## Results for crystals of space group I4/mmm that contain platinum: lattice parameter a, phonon-limited resistivity at 300 K and Drude plasma energy

For 10 crystals of space group I4/mmm that contain platinum, we calculated the lattice parameter a, phonon-limited resistivity at 300 K and Drude plasma energy with PBEsol, using the unnamed plane-wave code. The results are collected in the table. The mean atomic mass follows from the formula of each crystal, so it is not a calculated result.

```
crystal,a (Å),resistivity from phonons at 300 K (μΩ cm),Drude plasma energy (eV),mean atomic mass (u)
Pt2Ge,3.9544,6,7.0,154.3
Pt2Si,3.9286,4,7.2,139.4
Pt2Sn,3.9211,5,7.5,169.6
PdPt3,3.9099,11,7.0,172.9
Pd3Pt,3.8874,11,6.7,128.6
PtRh3,3.8131,6,9.0,126.0
Pt,3.3552,4,10.1,195.1
PdPt2,2.7640,9,7.7,165.5
AgPt2,2.7496,15,6.0,166.0
CuPt2,2.7193,10,6.6,151.2
```

The series Pt2Si 4 μΩ cm, Pt2Ge 6 μΩ cm, Pt2Sn 5 μΩ cm replaces one element by the next one down its group, yet the phonon-limited resistivity at 300 K goes up at some steps and down at others. As a tendency, a crystal with a higher phonon-limited resistivity at 300 K has a lower Drude plasma energy. PtRh3 and Pt2Si go against this tendency. The phonon-limited resistivity at 300 K is 6 μΩ cm for PtRh3 and 4 μΩ cm for Pt2Si, so it is higher for PtRh3, but the Drude plasma energy of PtRh3 is higher: 9.0 eV compared with 7.2 eV.